Electronic permittivity, minimum direct gap, elastic constant C12 and static permittivity of crystals that contain oxygen

Below are the electronic permittivity, minimum direct gap, elastic constant C12 and static permittivity for 10 crystals that contain oxygen. All values come from PBE calculations that I ran in VASP.

| crystal | structure | electronic relative permittivity | minimum direct gap (eV) | C12 (GPa) | static relative permittivity |
|---|---|---|---|---|---|
| ZrHfPb2O6 | R3m | 5.820 | 3.07 | 95 | 51.3 |
| Li2TaPO6 | R-3 | 4.659 | 3.85 | 57 | 49.8 |
| Sr2HfGeO6 | Fm-3m | 4.308 | 4.19 | 101 | 31.1 |
| LaAlO3 | R-3c | 4.703 | 4.09 | 164 | 29.4 |
| LaNO4 | I4_1/amd | 3.810 | 3.40 | 22 | 21.1 |
| Li6CdO4 | P4_2/nmc | 3.439 | 2.76 | 69 | 19.6 |
| SnSiO4 | P-42_1m | 4.134 | 1.73 | 138 | 17.3 |
| ScAlCu2O4 | P-3m1 | 5.713 | 2.27 | 75 | 11.7 |
| SiSb2O7 | P6_3/m | 3.771 | 1.78 | 54 | 10.5 |
| CdAl2O4 | spinel | 3.747 | 2.67 | 148 | 10.0 |

LaAlO3 has the highest elastic constant C12 in the table, at 164 GPa, and LaNO4 the lowest elastic constant C12, at 22 GPa. Comparing electronic permittivity with elastic constant C12 across these crystals gives no recognisable trend.